**Outward shift of the neighbours, maximum atomic spin moment and density of states near the Fermi level of vanadium vacancies**

This table gives outward shift of the neighbours, maximum atomic spin moment and density of states near the Fermi level for 12 vanadium vacancies, all values calculated with PBEsol in VASP 6.6.1.

| crystal | crystal structure | defect | mean outward shift of neighbours (Å) | max. spin moment of an atom (μB) | DOS within 0.4 eV of the Fermi level (states/eV per atom) |
|---|---|---|---|---|---|
| TiVIn3Cu3 | P4mm | V vacancy, cell of 31 atoms | −0.110 | 1.317 | 0.662 |
| TiNb2VN4 | P-3m1 | V vacancy, cell of 31 atoms | 0.072 | 0.636 | 0.517 |
| VFe2Sn | Heusler | V vacancy, cell of 31 atoms | 0.109 | 0.456 | 0.844 |
| TaNbVN3 | P3m1 | V vacancy, cell of 23 atoms | 0.109 | 0.392 | 0.364 |
| NbV2WO8 | Cmm2 | V vacancy (site 1 of 2), cell of 23 atoms | 0.122 | 1.454 | 0.380 |
| VCr2O4 | spinel | V vacancy, cell of 27 atoms | 0.131 | 2.909 | 0.306 |
| NbVO4 | P-42_1m | V vacancy, cell of 23 atoms | 0.166 | 1.213 | 0.273 |
| NbV3O8 | Cmmm | V vacancy (site 2 of 2), cell of 23 atoms | 0.166 | 0.701 | 0.336 |
| TaNbV2O8 | Cmm2 | V vacancy (site 2 of 2), cell of 23 atoms | 0.177 | 1.206 | 0.273 |
| NbVC2 | P-6m2 | V vacancy, cell of 35 atoms | 0.207 | 0.000 | 0.639 |
| HfTiV2O8 | Cmm2 | V vacancy (site 2 of 2), cell of 23 atoms | 0.209 | 0.295 | 0.146 |
| VAlHN2 | P-6m2 | V vacancy, +2% biaxial strain in the (0001) plane, cell of 34 atoms | 0.359 | 0.000 | 0.224 |

The outward shift of the neighbours ranges from −0.110 Å for the V vacancy in TiVIn3Cu3 to 0.359 Å for the V vacancy in VAlHN2. A higher density of states near the Fermi level tends to go with a smaller outward shift of the neighbours. Although the density of states near the Fermi level of the V vacancy in NbVC2 is higher than that of the V vacancy in VCr2O4 (0.639 states/eV per atom against 0.306 states/eV per atom), its outward shift of the neighbours is larger (0.207 Å against 0.131 Å).